## Table of net spin moments per atom for crystals that contain germanium

The table lists the net spin moments per atom of 20 crystals that contain germanium, calculated with LDA in FLEUR. All calculations used structures relaxed beforehand with PBEsol. The mean atomic mass was obtained from the formula of each crystal, not calculated.

```
crystal,mean atomic mass (u),net moment per atom (μB)
Mn3Ge (Cu3Au type),59.4,1.18
MnFeAgGe (F-43m),72.8,1.18
Mn3Ga2Co6Ge (P-3m1),60.9,1.09
MnCoAgGe (F-43m),73.6,0.95
LiFe6Ge4 (R-3m),57.5,0.81
MnCoRu2Ge2 (P3m1),76.9,0.67
FeGe (P6/mmm),64.2,0.58
MnAlGe (P4/nmm),51.5,0.55
ZrFe6Ge6 (P6/mmm),66.3,0.54
ZrFe6Si3Ge3 (P3m1),56.0,0.50
MnCoMo2Ge2 (P3m1),75.2,0.47
Mn3Ge (Pm-3n),59.4,0.39
CoGe (CsCl type),65.8,0.26
Co2Ni2SiGe (P3m1),56.0,0.00
TiCoGe (P-62m),59.8,0.00
Hf3Co3SiGe2 (P-62m),98.4,0.00
Al3Co4Ge (Pmmm),48.7,0.00
TaRu2Ge (P4/mmm),113.9,0.00
MnGeS2 (P4/mmm),47.9,0.00
Ti3Co3SiGe2 (P-62m),54.9,0.00
```

The 9 crystals that contain manganese have a mean net spin moment per atom of 0.72 μB, the others one of 0.24 μB. Knowing the net spin moment per atom of a crystal here says little about its mean atomic mass.